## Overview of Debye temperature, mean nearest-neighbour distance and longitudinal speed of sound in crystals that contain aluminium

Each row below is one of 8 crystals that contain aluminium, with its Debye temperature, mean nearest-neighbour distance and longitudinal speed of sound as calculated by VASP using PBEsol.

| crystal | structure | elastic Debye temperature (K) | mean nearest-neighbour distance (Å) | longitudinal speed of sound (km/s) |
|---|---|---|---|---|
| Sc2Al2InN5 | C2/m | 779.7 | 2.10 | 8.68 |
| TiTaAl6 | Cmmm | 582.1 | 2.70 | 7.10 |
| TiAl6Ni | C2/m | 476.3 | 2.62 | 6.75 |
| BaAlSiH | P3m1 | 389.4 | 2.14 | 5.24 |
| Al5Sb3As2 | Imm2 | 313.0 | 2.53 | 5.04 |
| AlGaSe3 | Cc | 248.4 | 2.38 | 3.71 |
| AlIn5Sb3As3 | P3m1 | 220.9 | 2.66 | 3.86 |
| AlTlSe2 | I4/mcm | 182.9 | 2.61 | 2.95 |

- If you sort by Debye temperature, Sc2Al2InN5 comes out on top with 779.7 K, while AlTlSe2 sits at the bottom with 182.9 K.
- Looking at Debye temperature and longitudinal speed of sound side by side, most crystals with a higher Debye temperature also show a higher longitudinal speed of sound.
- The trend does not hold for AlGaSe3 and AlIn5Sb3As3. AlGaSe3 has a higher Debye temperature than AlIn5Sb3As3 (248.4 K and 220.9 K). Its longitudinal speed of sound of 3.71 km/s is still lower than the 3.86 km/s of AlIn5Sb3As3.

Keep in mind that these results say nothing about whether each crystal can be made. Some are known only from calculations.